Crystals of three elements: band gaps

Calculations with PBE0 in PySCF gave the band gaps of 11 crystals of three elements shown in the table. Crystal structures were relaxed with r2SCAN+D3(BJ) before these calculations. Mean atomic masses are obtained from the formulas and are independent of the calculations.

| crystal | band gap (eV) | mean atomic mass (u) |
|---|---|---|
| ZrTiS4 (P-3m1) | 1.724 | 44.56 |
| Zn2PCl (P3m1) | 0.979 | 49.30 |
| InCuCl4 (C2/m) | 2.306 | 53.36 |
| MoSeS (R3m) | 2.023 | 68.99 |
| Zn2PI (P3m1) | 2.276 | 72.16 |
| InCuBr4 (C2/m) | 1.951 | 83.00 |
| GePbP2 (P3m1) | 1.357 | 85.44 |
| SiPbAs2 (R3m) | 1.003 | 96.28 |
| HfSnSe4 (P-3m1) | 1.832 | 102.18 |
| InCuI4 (C2/m) | 1.404 | 114.33 |
| Bi2TeS2 (R-3m) | 2.283 | 121.94 |

The largest band gap in the table is that of InCuCl4 (2.306 eV), the smallest that of Zn2PCl (0.979 eV). The values of band gap give no clear indication of mean atomic mass here. For InCuCl4 and Bi2TeS2, band gap is nearly the same, 2.306 eV and 2.283 eV. Mean atomic mass, at 53.36 u and 121.94 u, is clearly different. Series with one element changing down a group: InCuCl4 2.306 eV, InCuBr4 1.951 eV, InCuI4 1.404 eV. Band gap falls monotonically.